Lattice parameter a and formation energy for crystals with the spinel structure

Set: 10 crystals with the spinel structure. Quantities: lattice parameter a and formation energy. Source: MACE-MPA-0 calculations in MACE 0.3.16.

| crystal | a (Å) | formation energy (eV/atom) |
|---|---|---|
| MgSc2O4 | 8.8147 | -3.4266 |
| MgCr2Se4 | 10.7815 | -0.7285 |
| Cd2SnO4 | 9.3081 | -1.3731 |
| Y2ZnSe4 | 11.5715 | -1.5229 |
| Y2CdS4 | 11.3347 | -1.6832 |
| MgGa2O4 | 8.4438 | -2.2866 |
| Sc2FeS4 | 10.5141 | -1.3899 |
| Ni2AgTe4 | 11.1300 | -0.1736 |
| Ni2CuTe4 | 10.8584 | -0.1921 |
| MgCu2O4 | 8.4232 | -1.1517 |

The lattice parameter a spans from 8.4232 Å for MgCu2O4 to 11.5715 Å for Y2ZnSe4. Plotted against the formation energy, the lattice parameter a shows no clear pattern. Among the 4 crystals that contain oxygen, the mean lattice parameter a is 8.7475 Å. Among the others it is 11.0317 Å.